Below are the elastic constant C33 and effective electron mass of 7 crystals that contain indium. The values come from r2SCAN calculations done in VASP 6.6.1, not from measurement.

| crystal | C33 (GPa) | electron mass (mₑ) |
|---|---|---|
| ScInN2 (P4/mmm) | 316.75 | 0.133 |
| AlIn2AsP2 (I-4m2) | 101.53 | 0.110 |
| AlIn2As3 (I-4m2) | 91.65 | 0.056 |
| InAlSb2 (I-42d) | 75.05 | 0.062 |
| GaIn3H12 (R-3m) | 68.94 | 0.276 |
| AlIn4Sb5 (I-4m2) | 67.05 | 0.025 |
| In2CdSe4 (I-4) | 43.84 | 0.149 |

No clear tendency links the effective electron mass to the elastic constant C33 in this table. ScInN2 has the highest elastic constant C33 in the table, 316.75 GPa, and In2CdSe4 the lowest, 43.84 GPa.